## Computed minimum direct gaps of selected crystals of space group P-62m

The following entries cover 9 crystals of space group P-62m. Their minimum direct gaps are calculated values, obtained with PBE0@PBE in GPAW 26.7.0. The crystal structures had previously been relaxed with PBE. The mean atomic mass requires no calculation beyond the formula itself.

| crystal | minimum direct gap (eV) | mean atomic mass (u) |
|---|---|---|
| NaO | 5.00 | 19.49 |
| CaBPF10 | 10.57 | 20.91 |
| SrBPF10 | 10.52 | 24.57 |
| BaBPF10 | 10.43 | 28.39 |
| Mg4PCl5 | 4.41 | 30.54 |
| PbBPF10 | 9.03 | 33.77 |
| NaSrP | 2.62 | 47.19 |
| Mg4PBr5 | 3.68 | 52.77 |
| Mg4PI5 | 2.86 | 76.27 |

In this table the largest minimum direct gap belongs to CaBPF10 (10.57 eV) and the smallest to NaSrP (2.62 eV). On the whole, the mean atomic mass is lower where the minimum direct gap is larger. One exception is SrBPF10: its minimum direct gap of 10.52 eV is larger than the 5.00 eV of NaO, but its mean atomic mass, 24.57 u, is higher than that of NaO, 19.49 u.